### Table of density of states near the Fermi level and outward shift of the neighbours for point defects in crystals that contain nitrogen

For 15 point defects in crystals that contain nitrogen, the density of states near the Fermi level and outward shift of the neighbours were calculated with PBE, using the unnamed code, and the results are collected in the table.

```
crystal      crystal structure                                               defect  DOS within 0.4 eV of the Fermi level (states/eV per atom)  mean outward shift of neighbours (Å)
ZrHf6TiC2N6                 Pm      C-on-N antisite (site 1 of 6), cell of 32 atoms                                                      0.300                                   0.0
Ta6C2N                    P312                         Ta vacancy, cell of 26 atoms                                                      0.413                                   0.0
Nb3CN2                    Amm2                    N-on-C antisite, cell of 30 atoms                                                      0.374                                   0.0
HfTi2N3                   P2/m            N vacancy (site 2 of 4), cell of 23 atoms                                                      0.424                                   0.0
W3Mo5N8                     Cm            N vacancy (site 3 of 6), cell of 31 atoms                                                      0.419                                   0.0
HfTaCr4N6                 P3m1                  Hf-on-Ta antisite, cell of 48 atoms                                                      0.530                                   0.0
TiTaN2                   P-3m1                          N vacancy, cell of 35 atoms                                                      0.566                                   0.0
TaWN2                     Imm2                         Ta vacancy, cell of 31 atoms                                                      0.261                                   0.1
Ta2NbN3                    P-6                         Nb vacancy, cell of 35 atoms                                                      0.202                                   0.1
ZrHfTiN3                  Imm2            N vacancy (site 1 of 3), cell of 29 atoms                                                      0.422                                   0.1
Zr2CN                   P4/mmm            N vacancy (site 2 of 2), cell of 47 atoms                                                      0.257                                   0.1
WMoN2                     Pmm2                          W vacancy, cell of 31 atoms                                                      0.462                                   0.1
Zr4CN3                    Pmmm                          C vacancy, cell of 31 atoms                                                      0.336                                   0.1
ZrTi2N3                 I4/mmm  N vacancy (next to 5 Ti and 1 Zr), cell of 29 atoms                                                      0.442                                   0.1
Nb2CN                     Pmm2   Nb vacancy (next to 2 C and 4 N), cell of 31 atoms                                                      0.503                                   0.2
```

The density of states near the Fermi level spans from 0.202 states/eV per atom for the Nb vacancy in Ta2NbN3 to 0.566 states/eV per atom for the N vacancy in TiTaN2. In these data the outward shift of the neighbours does not follow the density of states near the Fermi level in any evident way. The N vacancy in W3Mo5N8 and the N vacancy in ZrHfTiN3 sit almost level in density of states near the Fermi level (0.419 states/eV per atom and 0.422 states/eV per atom), while their outward shift of the neighbours values, 0.0 Å and 0.1 Å, are well apart.